Crystals of space group R3m: lattice parameter a, Fermi velocity and maximum atomic spin moment

The following table gives calculated values for the lattice parameter a, Fermi velocity and maximum atomic spin moment of 13 crystals of space group R3m. All values come from rev-vdW-DF2 calculations performed in VASP 6.6.1.

```
crystal  a (Å)  mean Fermi velocity (×10⁵ m/s)  max. spin moment of an atom (μB)
VGe2Bi   3.545                            2.77                               1.2
Co2NF    2.996                            2.17                               1.9
Mn2SbBr  3.723                            2.42                               3.0
CrPtTeS  3.980                            3.72                               2.6
ZnFePBr  3.548                            2.13                               2.5
Mn2AsBr  3.722                            2.45                               3.2
MnZnPBr  3.828                            2.65                               4.2
Mn2BiBr  3.671                            2.44                               3.0
CrPI     3.537                            2.40                               2.2
MnNiS2   3.652                            2.57                               2.4
MnNiSe2  3.810                            3.43                               3.2
Co2PCl   3.422                            2.40                               1.6
MnNiTe2  3.933                            4.18                               3.2
```

Of all the entries, MnNiTe2 shows the highest Fermi velocity (4.18 ×10⁵ m/s) and ZnFePBr the lowest (2.13 ×10⁵ m/s). A higher Fermi velocity is usually accompanied by a larger lattice parameter a in this table. Not every pair follows the trend. VGe2Bi, whose Fermi velocity is higher than that of Mn2SbBr (2.77 ×10⁵ m/s versus 2.42 ×10⁵ m/s), has a lattice parameter a of 3.545 Å, which is smaller than the 3.723 Å found for Mn2SbBr. A further counterexample is provided by Co2PCl and ZnFePBr. Although the Fermi velocity of Co2PCl is higher (2.40 ×10⁵ m/s against 2.13 ×10⁵ m/s), its lattice parameter a is smaller, at 3.422 Å as opposed to 3.548 Å for ZnFePBr. Splitting the table into the 3 crystals that contain nickel and the remainder gives mean Fermi velocities of 3.39 ×10⁵ m/s and 2.56 ×10⁵ m/s, respectively.